Surface energy, density of states near the Fermi level and mean nearest-neighbour distance of films with (001) faces that contain silver

Here we have 16 films with (001) faces that contain silver, and for each one the table lists the surface energy, density of states near the Fermi level and mean nearest-neighbour distance, all calculated with PBEsol in VASP 6.6.1.

\begin{tabular}{lrrrrr}
\hline
crystal & crystal structure & film & surface energy (J/m²) & DOS within 0.2 eV of the Fermi level (states/eV per atom) & mean nearest-neighbour distance (Å) \\
\hline
TaAg(001) & P4/nmm & 6.0 Å & 4.29 & 2.06 & 2.8084 \\
AgW2(001) & Fmmm & 6.9 Å & 4.02 & 0.96 & 2.6951 \\
Hf2Ag(001) & I4/mmm & 11.8 Å & 2.99 & 1.41 & 2.9458 \\
ZrAg(001) & P4/nmm & 6.5 Å & 2.62 & 2.08 & 2.8560 \\
Zr2Ag(001) & I4/mmm & 6.0 Å & 2.42 & 1.79 & 2.9367 \\
Ag2Pt3(001) & C2/m & 13.5 Å & 1.50 & 0.87 & 2.7251 \\
CuAg(001) & C2/m & 12.9 Å & 1.29 & 0.32 & 2.5599 \\
Ni3Ag2Sn2(001) & C2/m & 5.0 Å & 1.29 & 0.88 & 2.4951 \\
Ag(001) & fcc & 16.2 Å & 1.10 & 0.26 & 2.8502 \\
Li2AgSn2(001) & I4\_1/amd & 9.9 Å & 1.09 & 0.52 & 2.7250 \\
Al3Ag(001) & C2/m & 14.4 Å & 1.05 & 0.35 & 2.7420 \\
MgAg2(001) & Cmcm & 9.5 Å & 0.93 & 0.31 & 2.8230 \\
LiAg2(001) & P2/m & 13.8 Å & 0.89 & 0.30 & 2.7613 \\
Mg2Ag(001) & I4/mmm & 10.1 Å & 0.79 & 0.32 & 2.8125 \\
CuAgSn(001) & I4/mmm & 18.9 Å & 0.61 & 0.32 & 2.6978 \\
Mg2AgSn2(001) & I4\_1/amd & 15.7 Å & 0.58 & 0.39 & 2.8004 \\
\hline
\end{tabular}

Most of the time, the crystal with the higher surface energy is also the one with the higher density of states near the Fermi level. One exception is Ag(001) against Mg2AgSn2(001): Ag(001) has the higher surface energy (1.10 J/m² against 0.58 J/m²), yet its density of states near the Fermi level is lower, 0.26 states/eV per atom against 0.39 states/eV per atom.

Here's one grouping: 3 crystals that contain magnesium, with a mean density of states near the Fermi level of 0.34 states/eV per atom, and the others, with a mean of 0.93 states/eV per atom. Of all the crystals here, ZrAg(001) gives the highest density of states near the Fermi level, 2.08 states/eV per atom, and Ag(001) the lowest density of states near the Fermi level, 0.26 states/eV per atom.